Table of films that contain cobalt: density of states near the Fermi level and maximum atomic spin moment

With PBE in FLEUR MaX-R8.1, the density of states near the Fermi level and maximum atomic spin moment were calculated for 14 films that contain cobalt. The results are listed in the table. The crystal structures were relaxed beforehand with PBEsol. This is a different method.

\begin{tabular}{lrrrr}
\hline
crystal & crystal structure & film & DOS within 0.2 eV of the Fermi level (states/eV per atom) & max. spin moment of an atom (μB) \\
\hline
Al2CoAg(110) & P4/mmm & 8.1 Å & 0.487 & 0.001 \\
TiCo3(111) & Cu3Au type & 6.1 Å & 1.086 & 1.278 \\
AlCo3(001) & – & 8 Å, Al at the surface & 1.142 & 1.621 \\
CoCu2(001) & I4/mmm & 11.0 Å & 0.885 & 1.635 \\
AlCoRh2(100) & – & 8 Å, Al at the surface & 1.092 & 1.708 \\
CoNiRh2(100) & – & 8 Å, Ni at the surface & 1.458 & 1.924 \\
Co2Pd(110) & – & 7 Å, Pd at the surface & 1.061 & 1.943 \\
CoPd(10-10) & – & 9 Å, Co at the surface & 1.554 & 2.053 \\
Co2Pd7(311) & – & 10 Å, Co at the surface & 1.401 & 2.153 \\
FeCo2(0001) & P-3m1 & 6.1 Å & 1.159 & 2.380 \\
FeCo(010) & – & 12 Å, Fe at the surface & 0.913 & 2.815 \\
FeCo2Pt(110) & Pmmm & 8.4 Å & 0.945 & 2.859 \\
Fe2CoNi(110) & – & 8 Å, Ni at the surface & 0.866 & 2.956 \\
MnCoNiPd(110) & Pmm2 & 8.5 Å & 0.926 & 3.680 \\
\hline
\end{tabular}

At the top of the range in density of states near the Fermi level stands CoPd(10-10), with 1.554 states/eV per atom. At the bottom stands Al2CoAg(110), with 0.487 states/eV per atom. No clear tendency links the density of states near the Fermi level to the maximum atomic spin moment in these data.